Calculations with PBE in VASP 6.6.1 were performed for 8 germanium-doped crystals, and the resulting distance to the site's neighbours, maximum gap near the Fermi level, substitution energy and change in volume per atom are collected in the table below.

```json
[
  {"crystal": "Al2SbAs", "crystal structure": "P3m1", "defect": "Ge-doped, cell of 36 atoms", "mean distance to neighbours (Å)": 2.471, "max. gap near the Fermi level (eV)": 0.247, "substitution energy (eV)": 0.6, "change in volume (%)": -1.460},
  {"crystal": "Al2In3P5", "crystal structure": "R3m", "defect": "Ge-doped, cell of 30 atoms", "mean distance to neighbours (Å)": 2.555, "max. gap near the Fermi level (eV)": 0.655, "substitution energy (eV)": 1.7, "change in volume (%)": 0.863},
  {"crystal": "Y2CBrN3", "crystal structure": "Cmmm", "defect": "Ge-doped, cell of 28 atoms", "mean distance to neighbours (Å)": 2.745, "max. gap near the Fermi level (eV)": 0.672, "substitution energy (eV)": 5.2, "change in volume (%)": 12.070},
  {"crystal": "Ca3PCl3", "crystal structure": "Pm-3m", "defect": "Ge-doped, cell of 28 atoms", "mean distance to neighbours (Å)": 2.923, "max. gap near the Fermi level (eV)": 1.246, "substitution energy (eV)": 2.8, "change in volume (%)": 1.564},
  {"crystal": "TiO2", "crystal structure": "P4_2/mnm", "defect": "Ge-doped, cell of 24 atoms", "mean distance to neighbours (Å)": 1.935, "max. gap near the Fermi level (eV)": 1.737, "substitution energy (eV)": 4.5, "change in volume (%)": -0.953},
  {"crystal": "HfSiSn2O8", "crystal structure": "C2/m", "defect": "Ge-doped, cell of 36 atoms", "mean distance to neighbours (Å)": 1.954, "max. gap near the Fermi level (eV)": 2.125, "substitution energy (eV)": 0.1, "change in volume (%)": -2.074},
  {"crystal": "Si5SnC6", "crystal structure": "P31m", "defect": "Ge-doped, cell of 36 atoms", "mean distance to neighbours (Å)": 2.003, "max. gap near the Fermi level (eV)": 2.478, "substitution energy (eV)": 1.2, "change in volume (%)": 0.807},
  {"crystal": "SnF2", "crystal structure": "P4_12_12", "defect": "Ge-doped, cell of 24 atoms", "mean distance to neighbours (Å)": 2.084, "max. gap near the Fermi level (eV)": 3.340, "substitution energy (eV)": 0.5, "change in volume (%)": -0.896}
]
```

Crystals with a larger change in volume per atom mostly have a larger distance to the site's neighbours as well. Ge-doped Si5SnC6 and Ge-doped Al2SbAs run against this tendency. Although Ge-doped Si5SnC6 has the larger change in volume per atom (0.807 %, compared with −1.460 % for Ge-doped Al2SbAs), its distance to the site's neighbours of 2.003 Å is smaller than the 2.471 Å of Ge-doped Al2SbAs.

The energies listed apply to neutral defects, where atoms are exchanged with the pure elements.